**Mean nearest-neighbour distance and surface energy of films with (10-11) faces**

I run PET-OMat-S calculations in UPET for 7 films with (10-11) faces, and the table shows the resulting mean nearest-neighbour distance and surface energy.

```
crystal          crystal structure    film  mean nearest-neighbour distance (Å)  surface energy (J/m²)
NbB2(10-11)                 P6/mmm   8.3 Å                               1.9651                    1.9
Co6MoSi6(10-11)             P6/mmm   7.3 Å                               2.3220                    2.0
Al3Ni2(10-11)                 R-3m   7.1 Å                               2.4045                    1.4
NiTe2(10-11)             CdI2 type  11.1 Å                               2.5441                    0.3
CaSi2(10-11)                  R-3m  16.1 Å                               2.6162                    0.9
Rh(10-11)                      hcp   8.2 Å                               2.6586                    2.1
PdIr(10-11)                   R-3m   9.5 Å                               2.6762                    1.8
```

NbB2(10-11) has the smallest mean nearest-neighbour distance, 1.9651 Å, and PdIr(10-11) the largest, 2.6762 Å. Sorting by mean nearest-neighbour distance does not bring the surface energy into any clear order in this set.